## Crystals of space group R3 that contain oxygen: lattice parameter a and minimum optical phonon frequency

Ran 7 crystals of space group R3 that contain oxygen in the unnamed plane-wave code with r2SCAN. The table lists the resulting lattice parameter a and minimum optical phonon frequency. Mean atomic mass is not a calculated result. It follows from the formula.

```
crystal    mean atomic mass (u)  a (Å)  min. optical phonon at Γ (cm⁻¹)
ScGa3O6                   35.01  5.071                           164.97
Al3BiO6                   38.59  5.082                           132.26
Zn2GeSnO6                 41.81  5.143                           119.42
TiZn2GeO6                 34.73  5.047                           109.53
HfTiZn2O6                 45.31  5.183                           102.27
NaTi2BiO6                 42.37  5.462                            93.00
MgTi2GeO6                 28.87  5.171                           -78.97
```

ScGa3O6 has the highest minimum optical phonon frequency in the table, 164.97 cm⁻¹. MgTi2GeO6 has the lowest, -78.97 cm⁻¹. As minimum optical phonon frequency goes up, lattice parameter a mostly goes down. A few rows do not fit. Al3BiO6 and TiZn2GeO6 go against this. Minimum optical phonon frequency: 132.26 cm⁻¹ for Al3BiO6, 109.53 cm⁻¹ for TiZn2GeO6. Lattice parameter a: 5.082 Å for Al3BiO6, 5.047 Å for TiZn2GeO6. So Al3BiO6 has the higher minimum optical phonon frequency but the larger lattice parameter a. The table lists some phonon frequencies as negative. These are imaginary frequencies. They show that this form of the structure is not stable.